Computed static permittivity, band gap and electronic permittivity for crystals of space group R-3m that contain chlorine

The table lists the static permittivity, band gap and electronic permittivity of 6 crystals of space group R-3m that contain chlorine, all calculated with r2SCAN in the unnamed plane-wave code.

```
crystal      static relative permittivity  band gap (eV)  electronic relative permittivity
K4BrCl3                              4.78          5.231                             2.303
Cs2BrCl                              5.30          5.062                             2.389
Li2HCl                              21.04          4.655                             3.144
Cs4HfGeCl12                          5.48          3.030                             2.755
Cs4TiGeCl12                          5.59          2.568                             2.880
Li5NCl2                              9.75          2.553                             3.384
```

The band gap and the electronic permittivity tend to move in opposite directions: crystals with a larger band gap mostly show a lower electronic permittivity. With a band gap of 4.655 eV, Li2HCl exceeds Cs4HfGeCl12 (3.030 eV) in this respect, yet the electronic permittivity of Li2HCl, 3.144, is higher than that of Cs4HfGeCl12, 2.755. Of all entries, K4BrCl3 shows the largest band gap and Li5NCl2 the smallest, with 5.231 eV and 2.553 eV respectively.